The following 19 crystals of two elements were calculated with PET-OMat-S+D3(BJ) in UPET, and the table reports their volume per atom and density. Of the quantities listed, the mean atomic mass is the one determined by the formula and not by the calculations.

| crystal | structure | volume per atom (Å³) | density (g/cm³) | mean atomic mass (u) |
|---|---|---|---|---|
| Bi2Se3 | R-3m | 28.4 | 7.672 | 131.0 |
| TeI2 | rutile | 47.8 | 4.419 | 127.1 |
| CrI2 | Cmc2_1 | 31.8 | 5.319 | 101.9 |
| Y2Se3 | R-3m | 27.6 | 4.989 | 82.9 |
| Sb2S3 | P-3m1 | 24.1 | 4.675 | 67.9 |
| BSb | wurtzite | 17.8 | 6.180 | 66.3 |
| In2S3 | Cmc2_1 | 23.7 | 4.568 | 65.2 |
| Se2S | C2 | 24.4 | 4.307 | 63.3 |
| Ta2O5 | C2/c | 12.1 | 8.668 | 63.1 |
| CaSe | CsCl type | 23.3 | 4.250 | 59.5 |
| SnO2 | Pbcn | 12.2 | 6.859 | 50.2 |
| SnO2 | P3_221 | 16.3 | 5.125 | 50.2 |
| As2S3 | C2/m | 20.8 | 3.929 | 49.2 |
| Na3Sb | Fm-3m | 24.8 | 3.188 | 47.7 |
| ZnCl2 | Pnnm | 20.7 | 3.647 | 45.4 |
| Ge3N4 | Fd-3m | 10.0 | 6.481 | 39.1 |
| Ga2O3 | R3m | 10.5 | 5.932 | 37.5 |
| Co3O4 | Fd-3m | 9.5 | 6.043 | 34.4 |
| Na2S3 | Cmc2_1 | 20.2 | 2.335 | 28.4 |

The volumes per atom and mean atomic masses broadly follow each other: where the volume per atom is larger, the mean atomic mass is mostly higher too. A case that does not fit is the comparison of Na3Sb (volume per atom 24.8 Å³, mean atomic mass 47.7 u) with BSb (volume per atom 17.8 Å³, mean atomic mass 66.3 u), where the larger volume per atom is accompanied by a lower mean atomic mass.